For 11 crystals of space group Imm2, the density of states near the Fermi level and formation energy were calculated with PBEsol in VASP 6.6.1 and are given in the table. The mean atomic mass column is derived from the formula, not from the calculations.

```
crystal      DOS within 0.2 eV of the Fermi level (states/eV per atom)  formation energy (eV/atom)  mean atomic mass (u)
HfMoAs2                                                            0.2                     -0.6692                 106.1
TaCo2Ru2Mo                                                         1.5                     -0.0021                  99.5
La2GaNi2As                                                         0.6                     -0.8016                  90.0
AlGaSb3As                                                          0.3                      0.0988                  89.5
Si2Ge3Pb                                                           0.1                      0.1421                  80.2
Ga2In3As2N3                                                        0.1                     -0.0306                  67.6
TaSi2SnC2                                                          0.4                      0.2844                  63.3
Cu2SnS3                                                            0.1                     -0.3682                  57.0
Ti2NbMoN2                                                          0.9                     -1.0781                  52.1
ZrSi2SnC2                                                          0.5                      0.1415                  48.4
LiTi2O4                                                            0.2                     -2.9340                  23.8
```

For the 3 crystals that contain molybdenum, the mean density of states near the Fermi level is 0.9 states/eV per atom, against 0.3 states/eV per atom for the rest. No clear trend links the mean atomic mass to the density of states near the Fermi level here.